# Computed band gaps for crystals of space group Cm

This memo covers 17 crystals of space group Cm. Their band gaps come from PBE0 calculations run in VASP 6.6.1 and are given in the table that follows. Keep in mind that the geometries come from an earlier relaxation with r2SCAN. Unlike the other columns, the mean atomic mass needs no calculation, since the formula alone determines it.

| crystal | band gap (eV) | mean atomic mass (u) |
|---|---|---|
| MnCdSe2 | 2.813 | 81 |
| Zr2SnPb3O9 | 4.910 | 71 |
| MnCdTe2 | 2.799 | 106 |
| Pb4IBr7 | 3.947 | 126 |
| CaVAsO6 | 4.678 | 29 |
| ZrTiSnPb3O9 | 4.755 | 68 |
| ZrHf2GeO8 | 6.105 | 54 |
| Mg4IBr7 | 4.729 | 65 |
| Cd5Se2S3 | 2.448 | 82 |
| AlGa4As3P2 | 2.692 | 59 |
| BaSrHfTiO6 | 4.750 | 55 |
| Si3Ge5 | 1.479 | 56 |
| Cd5PbSe4S2 | 2.174 | 96 |
| MnCdS2 | 3.353 | 58 |
| LuScC3N6 | 3.909 | 31 |
| GaB3P4 | 1.889 | 28 |
| AlGaAsP | 2.742 | 51 |

The band gap spans a range from 1.479 eV for Si3Ge5 up to 6.105 eV for ZrHf2GeO8. The mean atomic mass and the band gap of these crystals do not follow each other in any clear way. Take MnCdS2 3.353 eV, MnCdSe2 2.813 eV, MnCdTe2 2.799 eV. Here one element steps down its group each time, and the band gap goes down every time. BaSrHfTiO6 and Si3Ge5 have nearly the same mean atomic mass (55 u and 56 u), but clearly different band gap: 4.750 eV against 1.479 eV. Splitting the table by whether the crystals contain oxygen gives a mean band gap of 5.040 eV for those 5 crystals and 2.914 eV for the rest. These results do not establish that each crystal can be made. Some of them exist only as calculated structures.